Point defects in crystals that contain silicon compared by maximum atomic spin moment and maximum gap near the Fermi level

Below you'll find maximum atomic spin moment and maximum gap near the Fermi level for 12 point defects in crystals that contain silicon. These are calculated values (AM05, run in VASP). Structural relaxation was done separately, with r2SCAN, before any of these values were calculated.

```
crystal,crystal structure,defect,max. spin moment of an atom (μB),max. gap near the Fermi level (eV)
CdSiSnO5,C2/c,"In-doped, cell of 32 atoms",0.21,1.706
SiN2,Pa-3,"Cl-doped, cell of 48 atoms",0.27,2.432
Mg2SiGeN4,P2_1,"Bi-doped, cell of 32 atoms",0.42,1.318
Ca2SiO4,I4/mmm,"Sb-doped, cell of 35 atoms",0.29,2.745
In2Si2O7,C2/m,"Pb-doped, cell of 33 atoms",0.25,2.110
SiGe3Sn2N8,R3m,"Sn vacancy (6-fold site), cell of 27 atoms",0.42,0.709
MgZnSiO4,Imma,"Zn vacancy, cell of 27 atoms",0.20,3.090
ZrSiO4,I4_1/amd,"Ta-doped, cell of 48 atoms",0.69,4.101
Si3SnO8,Immm,"Bi-doped, cell of 48 atoms",0.24,1.729
Si3N4,I-43d,"C-doped, cell of 28 atoms",0.34,2.493
Al2SiGeO7,Cm,"Sb-doped, cell of 44 atoms",0.21,1.766
Mg2SiO4,P-3m1,"B-doped, cell of 42 atoms",0.24,4.690
```

As far as this table goes, the maximum atomic spin moment doesn't follow the maximum gap near the Fermi level in any consistent way.